# Density and volume per atom in a set of crystals with the fcc structure

Below are 6 crystals with the fcc structure. Their density and volume per atom come from RPBE calculations carried out in GPAW. A slight overestimate of volume is typical of RPBE, so its densities come out slightly too low.

\begin{tabular}{lrr}
\hline
crystal & density (g/cm³) & volume per atom (Å³) \\
\hline
Zn & 6.9 & 15.8 \\
Sb & 7.2 & 28.1 \\
Pd & 11.2 & 15.8 \\
Ir & 21.8 & 14.6 \\
Au & 17.5 & 18.7 \\
Cu & 8.4 & 12.5 \\
\hline
\end{tabular}

Knowing the density of a crystal in this table says little about its volume per atom. Two quantities fix the density: the mean atomic mass and the volume per atom. Their ratio, with mass in u and volume in Å³, becomes g/cm³ after multiplication by 1.6605. Sb has the largest volume per atom in the table, 28.1 Å³, and Cu the smallest, 12.5 Å³.